Calculated values of formation energy and band gap for crystals of 5 elements

The following table contains calculated formation energy and band gap for 8 crystals of 5 elements. The calculations were done with PBEsol in GPAW. Note on the mean atomic mass: it follows from the formula and does not depend on the calculations. With PBEsol, calculated band gaps usually come out smaller than experiment.

```
crystal        structure  formation energy (eV/atom)  band gap (eV)  mean atomic mass (u)
Sn2Pb2TeSe2S        Pmmm                      -0.426           0.00                121.18
Ti4Ta2NbMoC8          Pm                      -0.722           0.00                 52.39
HgSnPb2Te3Se          Pm                      -0.285           0.00                149.43
AlGa2InSbAs3          Cm                      -0.249           0.29                 78.47
Ca2MgBi2H4O10        P-1                      -1.606           1.45                 36.13
HfSiGeSnO8          Imm2                      -2.325           1.97                 43.83
LuY3Si6N8O6           Cm                      -2.143           2.69                 34.09
Na2InH4IO4        P4/nmm                      -1.321           3.14                 29.64
```

The mean band gap is 2.31 eV among the 4 crystals that contain oxygen and 0.07 eV among the others. The band gap and the mean atomic mass mostly move in opposite directions in this table: a larger band gap usually goes with a lower mean atomic mass. For AlGa2InSbAs3 and Ti4Ta2NbMoC8, the trend is reversed: AlGa2InSbAs3 has the larger band gap of the two (0.29 eV and 0.00 eV), but the mean atomic mass of AlGa2InSbAs3 (78.47 u) is higher than that of Ti4Ta2NbMoC8 (52.39 u).